# Maximum shift of a host atom and outward shift of the neighbours of point defects in crystals that contain nitrogen

For 11 point defects in crystals that contain nitrogen, the maximum shift of a host atom and outward shift of the neighbours were calculated with MACE-MPA-0 using MACE 0.3.16, and the results are given below.

| crystal | crystal structure | defect | max. shift of a host atom (Å) | mean outward shift of neighbours (Å) |
|---|---|---|---|---|
| Al3AsN2 | Imm2 | As-on-N antisite, cell of 30 atoms | 0.5 | 0.385 |
| Ba3N | P6_3/mcm | Ba vacancy, cell of 23 atoms | 0.4 | 0.368 |
| Y3Sc2InN6 | Pm | Sc vacancy (site 1 of 2), cell of 23 atoms | 0.2 | 0.177 |
| GaIn3N4 | Pm | In-on-Ga antisite, cell of 32 atoms | 0.2 | 0.167 |
| Sc2InN3 | I4/mmm | In vacancy, cell of 29 atoms | 0.2 | 0.147 |
| Si3Ge3N8 | Cc | Ge-on-Si antisite (site 1 of 3), cell of 28 atoms | 0.1 | 0.084 |
| YN | rock salt | N vacancy, cell of 31 atoms | 0.1 | 0.107 |
| ZrHf2CN2 | P3m1 | Zr vacancy, cell of 23 atoms | 0.1 | 0.075 |
| ScAlN2 | R-3m | Al-on-Sc antisite, cell of 28 atoms | 0.1 | −0.084 |
| HfNbN2 | P-6m2 | N vacancy, cell of 35 atoms | 0.1 | 0.007 |
| GaAl3N4 | Pm | Al-on-Ga antisite, cell of 32 atoms | 0.1 | −0.052 |

Across the table, the outward shift of the neighbours tends to be larger in crystals whose maximum shift of a host atom is larger. The largest outward shift of the neighbours in the table belongs to the As-on-N antisite in Al3AsN2, at 0.385 Å, and the smallest to the Al-on-Sc antisite in ScAlN2, at −0.084 Å.